### Calculated maximum shift of a host atom and outward shift of the neighbours of germanium vacancies

I ran PBE calculations in the unnamed plane-wave code for 11 germanium vacancies, and the table below gives the maximum shift of a host atom and outward shift of the neighbours that came out of them.

| crystal | crystal structure | defect | max. shift of a host atom (Å) | mean outward shift of neighbours (Å) |
|---|---|---|---|---|
| W2MoSi4Ge2 | Imm2 | Ge vacancy, cell of 26 atoms | 0.168 | −0.025 |
| SiGe | P2_1 | Ge vacancy (site 1 of 8), cell of 31 atoms | 0.352 | −0.279 |
| Ta3SiGe5 | C2 | Ge vacancy (next to 5 Ge and 5 Ta), cell of 26 atoms | 0.193 | −0.042 |
| ScFeGe | P-62m | Ge vacancy (next to 3 Fe and 6 Sc), cell of 26 atoms | 0.193 | 0.020 |
| Si9Ge5 | R3m | Ge vacancy (site 3 of 5), cell of 41 atoms | 0.469 | −0.351 |
| Si2Ge5Sn | P3m1 | Ge vacancy (site 4 of 5), cell of 31 atoms | 0.357 | −0.296 |
| Ti9WGe6 | Amm2 | Ge vacancy (site 4 of 4), cell of 31 atoms | 0.270 | −0.113 |
| Ge5Sn3 | Amm2 | Ge vacancy (site 3 of 4), cell of 31 atoms | 0.526 | −0.378 |
| Si4GeC3 | P-43m | Ge vacancy, cell of 63 atoms | 0.084 | −0.084 |
| Si6GeSn | P-42m | Ge vacancy, cell of 31 atoms | 0.552 | −0.302 |
| SiGeO4 | P2_1/c | Ge vacancy, cell of 35 atoms | 0.170 | 0.092 |

Of all the crystals in the table, the Ge vacancy in Si6GeSn has the largest maximum shift of a host atom, at 0.552 Å, while the Ge vacancy in Si4GeC3 has the smallest, at 0.084 Å. The maximum shift of a host atom tends to move opposite to the outward shift of the neighbours, in the sense that crystals whose outward shift of the neighbours is larger mostly have a smaller maximum shift of a host atom. The Ge vacancy in ScFeGe and the Ge vacancy in Si4GeC3 go against the trend. With an outward shift of the neighbours of 0.020 Å, the Ge vacancy in ScFeGe lies above the Ge vacancy in Si4GeC3 at −0.084 Å, while its maximum shift of a host atom is larger, at 0.193 Å against 0.084 Å.